## Crystals that contain zinc: calculated volume per atom, c-axis lattice thermal conductivity at 300 K and minimum direct gap

The table below gives the volume per atom, c-axis lattice thermal conductivity at 300 K and minimum direct gap for 8 crystals that contain zinc, all of them calculated with r2SCAN in the unnamed plane-wave code.

```
crystal             volume per atom (Å³)  c-axis lattice thermal conductivity at 300 K (W/(m K))  minimum direct gap (eV)
Zn5Cd2Te7 (R3m)                    30.42                                                     3.9                    1.353
Mg2ZnCdSe4 (P3m1)                  26.04                                                     4.6                    1.884
ZnCd5Se6 (P3m1)                    27.80                                                     4.7                    1.063
Zn3CdSe4 (P-4m2)                   24.15                                                     6.1                    1.538
Mg2Zn2CdS5 (I-4m2)                 21.90                                                     6.6                    2.644
ZnCd3S4 (P3m1)                     23.90                                                     7.6                    1.717
Zn3Se2S (P3m1)                     21.68                                                    10.9                    1.972
Zn2TeSe (I-42d)                    25.52                                                    11.2                    1.734
```

Crystals with a larger volume per atom tend to have a smaller minimum direct gap, although the trend is not strict. This does not hold for Mg2ZnCdSe4 and Zn3CdSe4. Although Mg2ZnCdSe4 has the larger volume per atom (26.04 Å³ against 24.15 Å³), its minimum direct gap (1.884 eV) is larger than that of Zn3CdSe4 (1.538 eV).